For 10 crystals that contain titanium, we calculated the minimum direct gaps with PBEsol+U, using SIESTA. The results are collected in the table that follows. These calculations start from structures that had already been relaxed, using PBEsol rather than the method applied here. Unlike the other columns, the mean atomic mass requires no calculation of the crystal. The formula alone fixes it.

| crystal | structure | mean atomic mass (u) | minimum direct gap (eV) |
|---|---|---|---|
| Ba2HfTiO6 | P4mm | 59.70 | 2.8 |
| Ba2HfTiO6 | Pmm2 | 59.70 | 2.9 |
| Ba2HfTiO6 | P4/mmm | 59.70 | 2.3 |
| HfTiSn2O6 | P4/mmm | 55.98 | 1.5 |
| HfTiO4 | Pmn2_1 | 48.39 | 3.8 |
| TiSnO4 | Pmn2_1 | 38.43 | 2.0 |
| Ti4Zn3SnO12 | Im-3 | 34.92 | 1.6 |
| TiO2 | Pnma | 26.62 | 3.7 |
| TiO2 | P4_2/mnm | 26.62 | 2.1 |
| Li4TiO4 | Cmcm | 15.51 | 5.0 |

The largest minimum direct gap belongs to Li4TiO4 (5.0 eV), while HfTiSn2O6 has the smallest (1.5 eV). Knowing the minimum direct gap of a crystal here tells us little about its mean atomic mass. If we separate the 3 crystals that contain tin from the rest, the mean minimum direct gap comes to 1.7 eV for that group and 3.2 eV for the others.